Below are 9 crystals that contain indium with their density of states near the Fermi level and Fermi velocity. We computed them with RPBE, using SIESTA. The structures were relaxed beforehand with PBE. Mean atomic masses come from the formulas, not from the calculations.

| crystal | structure | DOS within 0.2 eV of the Fermi level (states/eV per atom) | mean atomic mass (u) | mean Fermi velocity (×10⁵ m/s) |
|---|---|---|---|---|
| In2Au | I4/mmm | 0.395 | 142.2 | 12.3 |
| InPb | R-3m | 0.458 | 161.0 | 11.9 |
| In2Cu | I4/mmm | 0.421 | 97.7 | 11.4 |
| In2Ag | I4/mmm | 0.444 | 112.5 | 10.8 |
| In2TeC | R-3m | 0.331 | 92.3 | 8.0 |
| LiIn | Fd-3m | 0.216 | 60.9 | 6.5 |
| In2Co | I4/mmm | 0.782 | 96.2 | 4.3 |
| InRh | CsCl type | 0.582 | 108.9 | 4.0 |
| InNi3 | Cu3Au type | 0.992 | 72.7 | 2.3 |

Of all crystals here, In2Au has the highest Fermi velocity (12.3 ×10⁵ m/s) and InNi3 the lowest Fermi velocity (2.3 ×10⁵ m/s). Crystals with a higher mean atomic mass mostly have a higher Fermi velocity as well. The trend fails for InRh and In2TeC. InRh has the higher mean atomic mass of the two, 108.9 u against 92.3 u. Still, its Fermi velocity is lower, at 4.0 ×10⁵ m/s against 8.0 ×10⁵ m/s.